# Mean nearest-neighbour distance and formation energy for crystals that contain germanium

Calculated values (PET-MAD-S 1.6, UPET) of the mean nearest-neighbour distance and formation energy are listed for 11 crystals that contain germanium. Unlike the other columns, the mean atomic mass is not a result of the calculations but of the formula.

| crystal | mean nearest-neighbour distance (Å) | formation energy (eV/atom) | mean atomic mass (u) |
|---|---|---|---|
| Si3Ge4Sn (P-43m) | 2.4487 | 0.054 | 61.7 |
| ZrHfGe2 (Pmmn) | 2.7393 | -0.521 | 103.7 |
| SiGe8Sn (Cm) | 2.4557 | 0.023 | 72.8 |
| TiGe2 (Cmcm) | 2.5971 | -0.407 | 64.4 |
| Si8Ge3C (Pm) | 2.2307 | 0.484 | 37.9 |
| GeBiSbS4 (I-4m2) | 2.7389 | -0.202 | 75.9 |
| Ir7Si2Ge2 (P3m1) | 2.4459 | -0.149 | 140.6 |
| WMoSi2Ge2 (Cmmm) | 2.6149 | -0.147 | 80.2 |
| Zn4Si2GeSnN8 (P1) | 1.8536 | -0.595 | 38.8 |
| CsKGe2I6 (R3m) | 3.0085 | -1.026 | 107.9 |
| Si5GeC4 (Imm2) | 1.9438 | -0.028 | 26.1 |

In most cases, the crystal with the higher mean atomic mass also has the larger mean nearest-neighbour distance. Counterexample: Ir7Si2Ge2 and GeBiSbS4. Mean atomic mass: 140.6 u and 75.9 u. Mean nearest-neighbour distance: 2.4459 Å and 2.7389 Å. So Ir7Si2Ge2 has the higher mean atomic mass and yet the smaller mean nearest-neighbour distance. CsKGe2I6 has the largest mean nearest-neighbour distance in the table, 3.0085 Å, and Zn4Si2GeSnN8 the smallest, 1.8536 Å.